We report here the density of states near the Fermi level and net spin moment per atom of 9 crystals of four elements. Each value comes from a BLYP calculation run in VASP. The crystal structures used here had been relaxed beforehand with PBEsol.

\begin{tabular}{lrrr}
\hline
crystal & structure & DOS within 0.2 eV of the Fermi level (states/eV per atom) & net moment per atom (μB) \\
\hline
KYCoO3 & Imm2 & 0.448 & 0.17 \\
ZnCoPb2S4 & P4/mmm & 0.559 & 0.20 \\
Sr2ReGeO6 & P-3m1 & 0.243 & 0.27 \\
HfTiCrN3 & Imm2 & 0.369 & 0.31 \\
CaFeSO & P6\_3mc & 0.694 & 0.99 \\
MnFeCoPt & Pmmm & 1.510 & 1.06 \\
FeCoAuPd & Pmmm & 0.872 & 1.24 \\
FeCoPtRh & Pmmm & 1.171 & 1.27 \\
MnFeCoPd & Pmmm & 1.606 & 1.39 \\
\hline
\end{tabular}

When the crystals are compared pairwise, the one with the larger net spin moment per atom mostly has the higher density of states near the Fermi level too. Not every pair follows the rule. For Sr2ReGeO6 the net spin moment per atom is 0.27 μB and for KYCoO3 it is 0.17 μB, yet the density of states near the Fermi level of Sr2ReGeO6 (0.243 states/eV per atom) is lower than that of KYCoO3 (0.448 states/eV per atom).

The comparison of HfTiCrN3 with ZnCoPb2S4 also runs against the tendency. Although the net spin moment per atom of HfTiCrN3 is larger (0.31 μB against 0.20 μB), its density of states near the Fermi level of 0.369 states/eV per atom is lower than the 0.559 states/eV per atom found for ZnCoPb2S4. The mean net spin moment per atom is 0.24 μB for the crystals outside the group of 5 that contain iron, and 1.19 μB within that group. Among these crystals, MnFeCoPd has the largest net spin moment per atom (1.39 μB), while KYCoO3 has the smallest (0.17 μB).